For this exercise, the band gap, elastic constant C11 and transverse speed of sound of 8 crystals that contain zirconium were calculated with optB88-vdW, using CP2K, and collected in the table below.

```
crystal     structure  band gap (eV)  C11 (GPa)  transverse speed of sound (km/s)
ZrN         rock salt            0.0      531.5                              4.52
ZrHfCN           P3m1            0.0      471.1                              3.86
ZrGeN2           R-3m            0.3      307.2                              4.01
ZrSiS          P4/nmm            0.0      251.0                              4.26
Zr2Pd          I4/mmm            0.0      195.7                              2.45
ZrPdSn   half-Heusler            0.5      174.2                              2.58
ZrSiTe         P4/nmm            0.0      173.0                              2.56
ZrZn        CsCl type            0.0      131.9                              2.37
```

The table showed a tendency for the elastic constant C11 to be higher in crystals whose transverse speed of sound was higher. Comparing ZrSiS with ZrHfCN gave a counterexample. The transverse speed of sound of ZrSiS, 4.26 km/s, was higher than that of ZrHfCN, 3.86 km/s, whereas its elastic constant C11, 251.0 GPa, was lower than the 471.1 GPa found for ZrHfCN. Averaged over the 3 crystals that contain nitrogen, the elastic constant C11 was 436.6 GPa. The remaining crystals averaged 185.2 GPa.